### Calculated values of band gap and mean nearest-neighbour distance, crystals of space group I-4

The following 9 crystals of space group I-4 were calculated with LDA in CP2K 2026.2. The table gives their band gap and mean nearest-neighbour distance. No calculation is needed for the mean atomic mass, which is fixed by the formula.

| crystal | band gap (eV) | mean atomic mass (u) | mean nearest-neighbour distance (Å) |
|---|---|---|---|
| MgGePb2N4 | 0.000 | 70.92 | 2.00 |
| Cd2GeSnAs4 | 0.000 | 89.48 | 2.49 |
| Cu2HgSiTe4 | 0.251 | 108.27 | 2.56 |
| Ga2HgTe4 | 0.809 | 121.49 | 2.65 |
| YAlIn2N4 | 1.293 | 50.19 | 2.00 |
| Si4GeC5 | 1.477 | 24.50 | 1.88 |
| HgAl2Se4 | 1.539 | 81.49 | 2.42 |
| Si4PbC5 | 1.825 | 37.96 | 1.90 |
| BSbO4 | 2.750 | 32.76 | 1.54 |

The mean nearest-neighbour distance ranges from 1.54 Å for BSbO4 to 2.65 Å for Ga2HgTe4. Ranked by mean nearest-neighbour distance, the crystals largely follow the same ranking in mean atomic mass, but the match is not exact. Compare Si4GeC5 and BSbO4: the mean nearest-neighbour distance is 1.88 Å for Si4GeC5 and 1.54 Å for BSbO4, so Si4GeC5 has the larger mean nearest-neighbour distance. Its mean atomic mass is nevertheless lower, at 24.50 u against 32.76 u.

With LDA, calculated band gaps usually fall below the measured ones.